The table lists the band gaps of 13 crystals that contain sulfur, calculated with r2SCAN+rVV10 in VASP 6.6.1. We use crystal structures that r2SCAN relaxed beforehand. The mean atomic mass in the table follows from the formula rather than from the calculations.

| crystal | structure | mean atomic mass (u) | band gap (eV) |
|---|---|---|---|
| LiGaSeS | I2_12_12_1 | 46.9 | 3.12 |
| TaCu3S4 | P-43m | 62.5 | 2.09 |
| TaCu3Se2S2 | Cmm2 | 74.2 | 1.87 |
| ZrS2 | Pca2_1 | 51.8 | 1.25 |
| TaNbS5 | P2_1/m | 62.0 | 1.17 |
| CrAgS2 | R3m | 56.0 | 1.12 |
| LiNbS3 | R3c | 39.2 | 1.08 |
| La2HfS2N2 | P-6m2 | 78.3 | 0.42 |
| TiW2SnS8 | C2/m | 65.9 | 0.00 |
| Li2GePbS4 | P-42_1m | 52.7 | 0.00 |
| ScNbCS | R3m | 45.5 | 0.00 |
| Mg2ZnGe3S6 | P2/m | 43.7 | 0.00 |
| Ta2S5 | Cmmm | 74.6 | 0.00 |

The band gap does not follow the mean atomic mass in any clear way here. Compare TaCu3Se2S2 and Ta2S5: the mean atomic mass is 74.2 u and 74.6 u, nearly equal, while the band gap is 1.87 eV and 0.00 eV.